Computed maximum gap near the Fermi level and maximum atomic spin moment, point defects in crystals that contain sulfur

For 15 point defects in crystals that contain sulfur I calculated the maximum gap near the Fermi level and maximum atomic spin moment with r2SCAN, using VASP. The results are in the table.

```json
[
  {"crystal": "Zn4SeS3", "crystal structure": "P-43m", "defect": "In-doped, cell of 32 atoms", "max. gap near the Fermi level (eV)": 1.559, "max. spin moment of an atom (μB)": 0.2},
  {"crystal": "Mg2Zn3S5", "crystal structure": "R3m", "defect": "As-doped, cell of 30 atoms", "max. gap near the Fermi level (eV)": 1.448, "max. spin moment of an atom (μB)": 0.3},
  {"crystal": "ZnS", "crystal structure": "R3m", "defect": "5% Sb", "max. gap near the Fermi level (eV)": 1.288, "max. spin moment of an atom (μB)": 0.3},
  {"crystal": "Li2In2SeS3", "crystal structure": "C2", "defect": "8.33% P", "max. gap near the Fermi level (eV)": 1.147, "max. spin moment of an atom (μB)": 0.4},
  {"crystal": "Ga2TeS2", "crystal structure": "I4_1md", "defect": "Sn-doped, cell of 30 atoms", "max. gap near the Fermi level (eV)": 0.808, "max. spin moment of an atom (μB)": 0.2},
  {"crystal": "InS", "crystal structure": "–", "defect": "5.56% P, sheet", "max. gap near the Fermi level (eV)": 1.287, "max. spin moment of an atom (μB)": 0.3},
  {"crystal": "NbS2I2", "crystal structure": "–", "defect": "25% Te, sheet", "max. gap near the Fermi level (eV)": 0.835, "max. spin moment of an atom (μB)": 0.4},
  {"crystal": "AgHgAsS3", "crystal structure": "Cc", "defect": "Ag vacancy, cell of 35 atoms", "max. gap near the Fermi level (eV)": 1.233, "max. spin moment of an atom (μB)": 0.2},
  {"crystal": "CsCSN", "crystal structure": "Pnma", "defect": "B-doped, cell of 32 atoms", "max. gap near the Fermi level (eV)": 3.783, "max. spin moment of an atom (μB)": 0.5},
  {"crystal": "Ag3AsS3", "crystal structure": "R3c", "defect": "25% Si", "max. gap near the Fermi level (eV)": 0.612, "max. spin moment of an atom (μB)": 0.2},
  {"crystal": "K2MnS2", "crystal structure": "Ibam", "defect": "25% As", "max. gap near the Fermi level (eV)": 1.051, "max. spin moment of an atom (μB)": 4.2},
  {"crystal": "MgS", "crystal structure": "P6_3mc", "defect": "Mg vacancy (site 3 of 4), cell of 63 atoms", "max. gap near the Fermi level (eV)": 2.903, "max. spin moment of an atom (μB)": 0.4},
  {"crystal": "Sc2S3", "crystal structure": "Fddd", "defect": "Bi-doped, cell of 40 atoms", "max. gap near the Fermi level (eV)": 0.329, "max. spin moment of an atom (μB)": 0.3},
  {"crystal": "AlPS4", "crystal structure": "I-4", "defect": "12.5% Ge", "max. gap near the Fermi level (eV)": 2.721, "max. spin moment of an atom (μB)": 0.1},
  {"crystal": "SnS2", "crystal structure": "Fd-3m", "defect": "6.25% Mg", "max. gap near the Fermi level (eV)": 1.298, "max. spin moment of an atom (μB)": 0.2}
]
```

Of all entries, B-doped CsCSN comes out with the largest maximum gap near the Fermi level (3.783 eV). The smallest maximum gap near the Fermi level is that of Bi-doped Sc2S3, at 0.329 eV. There is no clear tendency linking maximum gap near the Fermi level and maximum atomic spin moment among these entries.